The table below holds calculated values of density of states near the Fermi level and defect formation energy for 9 germanium vacancies. All of them come from r2SCAN runs in the unnamed code.

<table>
<tr><th>crystal</th><th>crystal structure</th><th>defect</th><th>DOS within 0.4 eV of the Fermi level (states/eV per atom)</th><th>defect formation energy (eV)</th></tr>
<tr><td>Si5Ge3SnC3</td><td>Cm</td><td>Ge vacancy (site 2 of 3), cell of 23 atoms</td><td>0.2</td><td>0.6</td></tr>
<tr><td>GeC</td><td>Imm2</td><td>Ge vacancy (site 2 of 3), cell of 29 atoms</td><td>0.3</td><td>0.7</td></tr>
<tr><td>Cu3Ge</td><td>P6_3/mmc</td><td>Ge vacancy, cell of 23 atoms</td><td>0.3</td><td>1.0</td></tr>
<tr><td>TiPdGe</td><td>P-62m</td><td>Ge vacancy (next to 6 Pd and 3 Ti), cell of 26 atoms</td><td>0.6</td><td>1.4</td></tr>
<tr><td>TiGe2</td><td>Fddd</td><td>Ge vacancy, cell of 35 atoms</td><td>0.4</td><td>1.4</td></tr>
<tr><td>Si4GeSn3</td><td>P2</td><td>Ge vacancy, cell of 31 atoms</td><td>0.2</td><td>1.9</td></tr>
<tr><td>WMoSi3Ge</td><td>Amm2</td><td>Ge vacancy, cell of 35 atoms</td><td>0.3</td><td>2.1</td></tr>
<tr><td>Si5Ge3C2</td><td>Cm</td><td>Ge vacancy (site 2 of 3), cell of 29 atoms</td><td>0.1</td><td>2.2</td></tr>
<tr><td>NiPd2RuGe2</td><td>P-4m2</td><td>Ge vacancy, cell of 23 atoms</td><td>0.7</td><td>2.9</td></tr>
</table>

The density of states near the Fermi level and the defect formation energy show no clear relation in this table. Of all entries, the Ge vacancy in NiPd2RuGe2 reaches the highest defect formation energy (2.9 eV), while the Ge vacancy in Si5Ge3SnC3 stays at the lowest (0.6 eV). The defects are neutral, and their energies refer to atoms exchanged with the pure elements.